## Computed static permittivity and electronic permittivity for crystals of space group Cm that contain nitrogen

For 20 crystals of space group Cm that contain nitrogen, the table gives the static permittivity and electronic permittivity as calculated with PBEsol in VASP.

```
crystal        static relative permittivity  electronic relative permittivity
TiSiN2O                                14.9                               5.4
GaBAsN                                 14.1                              10.4
As2PN5                                 13.1                               6.4
AlGa2B3N6                              10.6                               5.3
Al2GaB3N6                              10.3                               5.1
GaAl3N4                                 9.0                               4.8
YAl3N4                                 10.8                               5.5
BaSrHN                                 18.8                               7.1
B2AsN                                  10.1                               8.5
Al2GaInN4                              10.1                               5.6
Sc2AlInN4                              41.1                               8.7
Al2PN                                  12.3                               7.7
SiGeN2O                                 6.9                               3.7
InAlN2                                 10.9                               6.1
NaLiSi4N6                               8.9                               4.3
AlGaB2N4                               10.5                               5.2
AlInB3N5                               11.5                               5.7
CuAg2SeC3S2N3                           5.9                               4.2
ScAl3Ga2N6                             10.0                               5.5
AlGaInN3                               10.8                               6.1
```

At the extremes of static permittivity stand Sc2AlInN4 with 41.1 and CuAg2SeC3S2N3 with 5.9. Crystals with a higher static permittivity tend to have a higher electronic permittivity as well.

The tendency does not hold for TiSiN2O and B2AsN: the static permittivity of TiSiN2O is higher (14.9 against 10.1), but its electronic permittivity, 5.4, is lower than that of B2AsN, 8.5. Although the static permittivity of Al2GaB3N6 (10.3) is close to that of B2AsN (10.1), their electronic permittivity differs clearly: 5.1 against 8.5.